This table holds work function and density of states near the Fermi level for 7 films with (001) faces that contain silicon. The values come from LDA calculations in Quantum ESPRESSO. Before these calculations, each structure was relaxed with PBEsol.

| crystal | crystal structure | film | work function (eV) | DOS within 0.2 eV of the Fermi level (states/eV per atom) |
|---|---|---|---|---|
| TiSiGe(001) | C2/c | 6.5 Å | 4.2 | 0.96 |
| MoSi2(001) | – | 8 Å, Si at the surface | 4.6 | 0.53 |
| NiSi(001) | Pnma | 13.8 Å | 4.7 | 0.40 |
| CoNi3Si4(001) | – | 11 Å, Co at the surface | 4.7 | 0.36 |
| Ni3PtSi4(001) | – | 11 Å, Pt at the surface | 4.8 | 0.33 |
| CoNiSi(001) | Pnma | 10.5 Å | 4.9 | 0.93 |
| MoSiAs(001) | – | 8 Å, As at the surface | 5.0 | 0.71 |

No clear trend links density of states near the Fermi level and work function across these crystals.